**The ionisation energy and minimum direct gap of films with (11-20) faces**

The table below lists the ionisation energy and minimum direct gap of 8 films with (11-20) faces, all calculated at the PBE level with Quantum ESPRESSO.

| crystal | crystal structure | film | ionisation energy (eV) | minimum direct gap (eV) |
|---|---|---|---|---|
| GePb3C2(11-20) | P3m1 | 4.0 Å | 4.6 | 0.617 |
| NaScTeS(11-20) | R3m | 6.0 Å | 4.6 | 0.980 |
| CdPbSeS(11-20) | P3m1 | 8.1 Å | 5.4 | 1.467 |
| Cd5Se4S(11-20) | R3m | 6.5 Å | 5.7 | 1.505 |
| GaAlP2(11-20) | P3m1 | 7.8 Å | 5.7 | 1.945 |
| AlGaB2N4(11-20) | P3m1 | 7.2 Å | 5.1 | 2.138 |
| ZnTe(11-20) | wurtzite | 4.4 Å | 5.6 | 2.682 |
| LiCl(11-20) | wurtzite | 11.8 Å | 7.6 | 5.864 |

A larger minimum direct gap tends to accompany a higher ionisation energy in this table. Compare AlGaB2N4(11-20) with Cd5Se4S(11-20). With 2.138 eV against 1.505 eV, AlGaB2N4(11-20) has a larger minimum direct gap, yet its ionisation energy of 5.1 eV is lower than the 5.7 eV of Cd5Se4S(11-20).